Data for crystals that contain aluminium: calculated volume per atom and density

Listed here are 11 crystals that contain aluminium with their volume per atom and density. These are calculated values, obtained with PET-OMat-S in UPET, not measurements. The mean atomic mass is given from the formula of each crystal. No calculation of the structure enters it.

\begin{tabular}{lrrrr}
\hline
crystal & structure & volume per atom (Å³) & mean atomic mass (u) & density (g/cm³) \\
\hline
Al8Pt7Ru & Pm-3m & 14.54 & 105 & 12.01 \\
AlPd & P2\_13 & 14.72 & 67 & 7.52 \\
SrAlPt & P-6m2 & 25.06 & 103 & 6.84 \\
AlGa2In9N12 & P31m & 14.91 & 57 & 6.35 \\
LuScAl4O8 & C2/m & 11.24 & 33 & 4.81 \\
Al6CoCuMo & I4mm & 16.60 & 42 & 4.23 \\
Al3InAs3P & Pm & 24.15 & 56 & 3.88 \\
Sc2Al3Ni & P-3m1 & 16.79 & 38 & 3.78 \\
YAl5N6 & R3 & 11.68 & 26 & 3.65 \\
Al2GaSbP2 & P3m1 & 23.57 & 51 & 3.61 \\
Al11Cd & Amm2 & 17.17 & 34 & 3.30 \\
\hline
\end{tabular}

As a rule, crystals with a higher density also have a higher mean atomic mass, though the tendency is not strict. Compare LuScAl4O8 with Al2GaSbP2: the density of LuScAl4O8 is higher (4.81 g/cm³ against 3.61 g/cm³), while its mean atomic mass is lower (33 u against 51 u). This runs against the tendency.

The lower density of Al2GaSbP2 compared with LuScAl4O8, despite its heavier atoms, comes from the space each atom occupies: 23.57 Å³ for Al2GaSbP2, against 11.24 Å³ for LuScAl4O8. Among these crystals the density is highest for Al8Pt7Ru and lowest for Al11Cd, with values of 12.01 g/cm³ and 3.30 g/cm³.